### Crystals of space group R3m: formation energy, mean nearest-neighbour distance and band gap

Calculated values of the formation energy, mean nearest-neighbour distance and band gap for 14 crystals of space group R3m are collected in the table. The calculations used r2SCAN+D3(BJ) in the unnamed plane-wave code. Only the formula is needed for the mean atomic mass, so it does not depend on the calculations.

```
crystal     formation energy (eV/atom)  mean atomic mass (u)  mean nearest-neighbour distance (Å)  band gap (eV)
Si4SnC5                        -0.0448                    29                                1.894           1.09
ZnAlInO4                       -2.3195                    39                                1.939           2.44
GaN                            -0.6984                    42                                1.941           2.30
GaInCuO4                       -1.5696                    45                                1.955           0.00
Zn3GaInO6                      -1.8097                    43                                1.966           1.58
MgGaInO4                       -2.2918                    39                                1.977           2.82
HfTiC                          -0.7578                    79                                2.163           0.00
Tl4TeSeC2                       0.7924                   131                                2.420           0.00
ReSeS                          -0.2727                    99                                2.425           0.00
WSeS                           -0.7997                    98                                2.448           1.08
NbSeS                          -1.1311                    68                                2.513           0.00
WTeSe                          -0.3206                   130                                2.599           0.99
GaInTeSe                       -0.5369                    98                                2.632           0.96
BeHg4Te4Se                     -0.1796                   140                                2.656           0.00
```

On the whole, the band gap is smaller where the mean atomic mass is higher. Against this tendency, WTeSe has a higher mean atomic mass than GaInCuO4 (130 u against 45 u) and still a larger band gap (0.99 eV against 0.00 eV). Another case to look at is WSeS compared with NbSeS. Although WSeS has the higher mean atomic mass of the two, at 98 u against 68 u, its band gap is larger: 1.08 eV for WSeS, 0.00 eV for NbSeS. Splitting the table, the 4 crystals that contain oxygen give a mean band gap of 1.71 eV and the remaining ones 0.64 eV.